Calculations with PW91, carried out in SIESTA 5.4.2, provided the change in volume per atom and distance to the site's neighbours of the 11 point defects in crystals that contain aluminium given in the table.

```
crystal    crystal structure                                                              defect  change in volume (%)  mean distance to neighbours (Å)
AlIn2As3                P3m1                                          Sn-doped, cell of 24 atoms                 3.136                             2.76
Al4Ni3                  R-3m                                                            8.33% Au                 2.450                             2.71
GaAlP2                Pmn2_1                     25% Cd, +1.5% biaxial strain in the (001) plane                 2.394                             2.55
Ti3Al2Ni3                 Pm                                                            16.7% Cu                 1.504                             2.81
Al2CuIr                 Pmmm                       25% Si, −3% biaxial strain in the (100) plane                 1.338                             2.78
AlIr               CsCl type                                                            12.5% Ge                 1.264                             2.63
AlGaO3                   R3c                                                            12.5% Si                 0.833                             1.85
AlGaSbAs                 R3m  Se-doped, +2% biaxial strain in the (0001) plane, cell of 28 atoms                 0.557                             2.68
AlBP2                  P-4m2                                          Si-doped, cell of 32 atoms                 0.212                             2.09
LiAl                   Fd-3m                                                            3.12% Zn                -0.733                             2.68
AlIn5Sb6                  Cm                                                              20% Cd                -0.846                             2.85
```

Of the crystals listed, Sn-doped AlIn2As3 has the largest change in volume per atom (3.136 %) and AlIn5Sb6 with 20% Cd the smallest change in volume per atom (-0.846 %). No clear relation between the distance to the site's neighbours and the change in volume per atom is apparent in this table. Al4Ni3 with 8.33% Au and LiAl with 3.12% Zn have nearly the same distance to the site's neighbours (2.71 Å and 2.68 Å), but their changes in volume per atom differ clearly (2.450 % and -0.733 %).